# Crystals that contain cobalt and their calculated net spin moments per atom

What you see in the table are the net spin moments per atom of 6 crystals that contain cobalt, calculated with MGGAC using VASP. The geometry of each crystal comes from an earlier relaxation with r2SCAN. The column with the mean atomic mass needs no calculation at all. You can read it off the formula.

```
crystal	net moment per atom (μB)	mean atomic mass (u)
Co6NiRh (Pmm2)	1.54	64
Co6NiPt (Pmm2)	1.50	76
Co6NiPd (Pmm2)	1.50	65
Co6NiRu (Pmm2)	1.50	64
Ga2CoIr (P4/mmm)	0.21	98
V2CoNi2Si4 (P3m1)	0.17	43
```

The mean atomic mass and the net spin moment per atom seem unrelated for these crystals, at least in any way the table makes clear.